Below are 19 films with (11-20) faces with their ionisation energy and band gap. I computed every value in VASP 6.6.1 at the r2SCAN level.

| crystal | crystal structure | film | ionisation energy (eV) | band gap (eV) |
|---|---|---|---|---|
| NaSnP(11-20) | P6_3mc | 9.8 Å | 3.9 | 0.3 |
| Ge3Sn2C(11-20) | P3m1 | 3.9 Å | 4.7 | 0.5 |
| GaInAs2(11-20) | R3m | 6.2 Å | 5.2 | 0.6 |
| BaAgAs(11-20) | P6_3/mmc | 9.0 Å | 3.4 | 0.7 |
| Al4SbAsP2(11-20) | R3m | 10.1 Å | 5.2 | 0.7 |
| La2ZnNiO6(11-20) | R-3 | 11.0 Å | 6.4 | 0.9 |
| InAlSb2(11-20) | R3m | 11.2 Å | 4.9 | 0.9 |
| CaZn2P2(11-20) | P-3m1 | 6.0 Å | 4.4 | 1.1 |
| GaAs(11-20) | wurtzite | 6.1 Å | 5.6 | 1.1 |
| InBP2(11-20) | R3m | 3.6 Å | 5.5 | 1.4 |
| MnZn4Se5(11-20) | R3m | 6.1 Å | 5.5 | 1.5 |
| Al5As3P2(11-20) | R3m | 7.9 Å | 5.8 | 1.6 |
| CdSe(11-20) | wurtzite | 8.6 Å | 6.1 | 2.0 |
| InAs(11-20) | wurtzite | 4.3 Å | 5.5 | 2.1 |
| ZnBeCdSe3(11-20) | P3m1 | 7.9 Å | 6.1 | 2.4 |
| NaYS2(11-20) | R-3m | 7.9 Å | 5.2 | 2.9 |
| YH2Cl(11-20) | P6/mmm | 3.8 Å | 6.3 | 3.3 |
| MgO(11-20) | wurtzite | 13.2 Å | 5.9 | 3.8 |
| BaMgC2O6(11-20) | R-3m | 7.5 Å | 6.8 | 4.4 |

The ionisation energy is highest for BaMgC2O6(11-20), at 6.8 eV, and lowest for BaAgAs(11-20), at 3.4 eV. Most crystals with a larger band gap also come out with a higher ionisation energy. Against this tendency, the ionisation energy of NaYS2(11-20) (5.2 eV) is lower than that of La2ZnNiO6(11-20) (6.4 eV), although NaYS2(11-20) has a larger band gap (2.9 eV against 0.9 eV). The mean ionisation energy comes to 6.4 eV over the 3 crystals that contain oxygen, and to 5.2 eV over all others.